### Maximum shift of a host atom, density of states near the Fermi level and defect formation energy of copper interstitials

The table holds 10 copper interstitials. It lists their maximum shift of a host atom, density of states near the Fermi level and defect formation energy. The unnamed code was used to compute these with PBEsol.

| crystal | crystal structure | defect | max. shift of a host atom (Å) | DOS within 0.4 eV of the Fermi level (states/eV per atom) | defect formation energy (eV) |
|---|---|---|---|---|---|
| ThCu2Si2 | I4/mmm | Cu interstitial, cell of 26 atoms | 0.4 | 0.331 | 3.3 |
| Y2CS | R-3m | Cu interstitial, cell of 29 atoms | 0.2 | 0.115 | 2.0 |
| GaIn3Sb2As2 | Pm | Cu interstitial, cell of 33 atoms | 0.5 | 0.386 | 0.5 |
| MoO3 | ReO3 type | Cu interstitial, cell of 33 atoms | 0.0 | 0.255 | 0.3 |
| Cd3Te2Se | C2 | Cu interstitial, cell of 25 atoms | 1.2 | 0.153 | 1.1 |
| Th2Cu | I4/mcm | Cu interstitial, cell of 25 atoms | 0.8 | 1.108 | 1.8 |
| SnC | R3m | Cu interstitial, cell of 33 atoms | 0.1 | 0.135 | 2.3 |
| Ag2Te | P2_1/c | Cu interstitial, cell of 25 atoms | 0.3 | 0.138 | 0.9 |
| BaCuAs | P6_3/mmc | Cu interstitial, cell of 25 atoms | 0.5 | 0.294 | 1.9 |
| Cs2HgGeCl6 | Amm2 | Cu interstitial, cell of 31 atoms | 0.4 | 0.053 | 1.6 |

The density of states near the Fermi level does not follow the defect formation energy in any clear way here. Of all crystals here, the Cu interstitial in ThCu2Si2 has the highest defect formation energy. Its value is 3.3 eV. The lowest defect formation energy is that of the Cu interstitial in MoO3, at 0.3 eV.

We treat neutral defects only. Atoms are exchanged with the pure elements in the energies given.